Table of density and formation energy for crystals that contain tin

The table holds calculated density and formation energy. It covers 10 crystals that contain tin. The calculations used LDA in SIESTA. The mean atomic mass is not a calculated result. It follows from the formula.

```
crystal,density (g/cm³),mean atomic mass (u),formation energy (eV/atom)
Si3Ge2SnN8 (Pm),4.645,33,-0.87
Al2SnO5 (Cmcm),4.833,32,-2.77
SnSiO4 (I4_1md),5.883,35,-2.47
VGeSnC (P3m1),6.184,64,0.43
SnPbPCl (P2/m),6.406,98,-0.55
CaSn3 (Cu3Au type),6.526,99,-0.49
In2SnTe4 (R-3m),6.809,123,-0.28
In2Cd3SnO8 (Cm),6.909,58,-1.59
HgSnPb2Te3Se (Pm),8.410,149,-0.33
CuAg4AuSn2 (Amm2),11.216,116,0.00
```

There is a positive tendency. Where the mean atomic mass is higher, the density is mostly higher too. Compare SnPbPCl and In2Cd3SnO8. The mean atomic mass of SnPbPCl is higher: 98 u against 58 u. But its density is lower: 6.406 g/cm³ against 6.909 g/cm³.

The atoms of SnPbPCl are heavier on average, yet SnPbPCl is less dense than In2Cd3SnO8. The reason is volume. The volume per atom is 25.42 Å³ for SnPbPCl and 13.97 Å³ for In2Cd3SnO8. Density is mean atomic mass over volume per atom, so the larger volume decides it. The highest density belongs to CuAg4AuSn2, at 11.216 g/cm³. The lowest density belongs to Si3Ge2SnN8, at 4.645 g/cm³.